Crystals that contain magnesium: calculated volume per atom, formation energy and band gap

The table below contains 8 crystals that contain magnesium, together with their volume per atom, formation energy and band gap as calculated in VASP with PBEsol.

```
crystal,structure,volume per atom (Å³),formation energy (eV/atom),band gap (eV)
Mg2BiSbN4,I-4m2,12.37,-0.05,0.0
Mg5Pb,P-62m,23.41,-0.04,0.0
MgSc2,P6_3/mmc,23.32,0.05,0.0
MgZnCu2O4,P3m1,11.53,-1.24,0.0
Mg2ZnTe3,P-3m1,24.80,-0.57,0.0
MgHF,P4/nmm,9.51,-1.77,1.2
MgZn4In3Pt4,Pmm2,16.47,-0.44,0.0
NaMg2,Cmcm,25.45,0.09,0.0
```

Among these crystals, the volume per atom of NaMg2 is the largest, at 25.45 Å³. That of MgHF is the smallest, at 9.51 Å³. As a general tendency, the formation energy is higher where the volume per atom is larger. An exception is found in Mg2ZnTe3 and Mg2BiSbN4: although the volume per atom of Mg2ZnTe3 is larger (24.80 Å³ against 12.37 Å³), its formation energy is lower than that of Mg2BiSbN4 (−0.57 eV/atom against −0.05 eV/atom).